Crystals that contain arsenic and their band gaps

SIESTA 5.4.2 calculations with PBE+D3 supplied the band gaps of the 9 crystals that contain arsenic tabulated below. Relaxed structures served as input, obtained beforehand with PBEsol. The column of mean atomic masses is taken from the formulas and not from the calculations.

| crystal | mean atomic mass (u) | band gap (eV) |
|---|---|---|
| Ga3Sb2As (Cmc2_1) | 87.9 | 0.0 |
| GaIn2As2P (Imm2) | 80.0 | 0.2 |
| Ga3As2P (P3m1) | 65.0 | 1.0 |
| Al2Ga3As5 (Cm) | 63.8 | 1.1 |
| Ga3AsP2 (Cmc2_1) | 57.7 | 1.2 |
| Al3InAs2P2 (C2) | 50.9 | 1.6 |
| Al2GaAs2P (P1) | 50.8 | 1.4 |
| Al3InAs2N2 (C2) | 46.7 | 1.0 |
| Al3AsP2 (P3m1) | 36.3 | 1.3 |

In most cases, a crystal whose band gap is larger has a lower mean atomic mass. Ga3AsP2 runs against this tendency: its band gap of 1.2 eV is larger than that of Al3InAs2N2 (1.0 eV), yet its mean atomic mass, 57.7 u, is higher than the 46.7 u of Al3InAs2N2. Among the 5 crystals that contain aluminium, the band gap averages 1.3 eV. The remaining crystals average 0.6 eV.

Band gaps calculated with PBE+D3 are usually smaller than measured ones.